## Calculated change in volume per atom and distance to the site's neighbours for point defects in crystals that contain sulfur

AM05 calculations in SIESTA gave the change in volume per atom and distance to the site's neighbours listed here for 12 point defects in crystals that contain sulfur.

```
crystal,crystal structure,defect,change in volume (%),mean distance to neighbours (Å)
Rb2GeS3,C2/m,16.7% Br,4.496,2.968
AgGaS2,I-42d,25% Zn,0.776,2.349
CuInS2,I-42d,10% Pt,0.583,2.356
Cu2ZnSnS4,I-4,"Lu-doped, cell of 32 atoms",0.358,2.522
NaCrS2,R-3m,25% P,-0.494,2.433
HgS,P6_3mc,5.56% Ga,-0.595,2.365
Na2AgBi3S6,C2/m,"Sb-doped, cell of 24 atoms",-0.708,2.777
PbS,rock salt,12.5% Au,-0.907,2.926
CdS,I-4m2,"Li-doped, +2% biaxial strain in the (001) plane, cell of 32 atoms",-1.265,2.477
LuSF,R-3m,12.5% Zr,-1.688,2.603
MgHgS2,R3m,"12.5% N, +1.5% biaxial strain in the (0001) plane",-3.537,2.122
AgPTeS,Cc,25% As,-5.190,2.398
```

Of the crystals listed, Rb2GeS3 with 16.7% Br had the largest distance to the site's neighbours, 2.968 Å, and MgHgS2 with 12.5% N the smallest distance to the site's neighbours, 2.122 Å. Across these crystals, the distance to the site's neighbours showed no clear dependence on the change in volume per atom.